For 11 crystals that contain aluminium the effective electron mass, density and minimum direct gap were computed with PBEsol+D3, using GPAW, and the results are listed below.

| crystal | structure | electron mass (mₑ) | density (g/cm³) | minimum direct gap (eV) |
|---|---|---|---|---|
| AlIn2Sb2P | I-4m2 | 0.038 | 5.097 | 0.3 |
| Ga3AlAs4 | P3m1 | 0.057 | 4.912 | 0.7 |
| AlInAs2 | P-4m2 | 0.062 | 4.863 | 0.8 |
| Al4Sb3As | Amm2 | 0.126 | 4.198 | 0.5 |
| Al2HgS4 | spinel | 0.143 | 4.784 | 1.5 |
| Ga3AlN4 | P3m1 | 0.195 | 5.326 | 2.2 |
| AlGa3P4 | P3m1 | 0.289 | 3.679 | 1.5 |
| AlP | zinc blende | 0.313 | 2.377 | 3.2 |
| Al2GaAs2P | P3m1 | 0.327 | 3.865 | 1.5 |
| Al2PBr | R3m | 0.372 | 2.734 | 0.8 |
| ZnAl2S4 | spinel | 0.405 | 3.381 | 2.4 |

Crystals with a larger effective electron mass tend to have a lower density, though this is a tendency rather than a strict rule. An example that does not fit is Ga3AlN4 against AlInAs2: 0.195 mₑ against 0.062 mₑ in effective electron mass, but 5.326 g/cm³ against 4.863 g/cm³ in density, so the density of Ga3AlN4 is higher. Ga3AlN4 has the highest density, at 5.326 g/cm³, while AlP has the lowest, at 2.377 g/cm³.